7 crystals of space group Cm, each with its mean nearest-neighbour distance, formation energy, estimated Vickers hardness and bulk modulus. The numbers come from my SevenNet-0 calculations in SevenNet 0.13.0.

| crystal | mean nearest-neighbour distance (Å) | formation energy (eV/atom) | estimated Vickers hardness (GPa) | bulk modulus (GPa) |
|---|---|---|---|---|
| Al3SbAsP | 2.45 | -0.42 | 4.21 | 69.7 |
| Al2In3As2P3 | 2.48 | -0.36 | 4.09 | 61.2 |
| In3SbAsP | 2.65 | -0.17 | 2.25 | 41.9 |
| Al4BSb3As2 | 2.39 | -0.12 | 3.50 | 61.7 |
| Al12Sb2AsP9 | 2.39 | -0.53 | 4.75 | 78.1 |
| Ga3InSb2As2 | 2.57 | -0.21 | 2.62 | 43.3 |
| Al8SbP7 | 2.39 | -0.56 | 4.94 | 81.9 |

Crystals with a higher bulk modulus mostly have a higher estimated Vickers hardness too. Compare Al4BSb3As2 and Al2In3As2P3. The bulk modulus of Al4BSb3As2 is higher (61.7 GPa against 61.2 GPa), but its estimated Vickers hardness, 3.50 GPa, is lower than that of Al2In3As2P3, 4.09 GPa.

Mean estimated Vickers hardness: 2.99 GPa for the 3 crystals that contain indium, 4.35 GPa for the rest. Of all entries, Al8SbP7 has the highest estimated Vickers hardness (4.94 GPa) and In3SbAsP the lowest (2.25 GPa).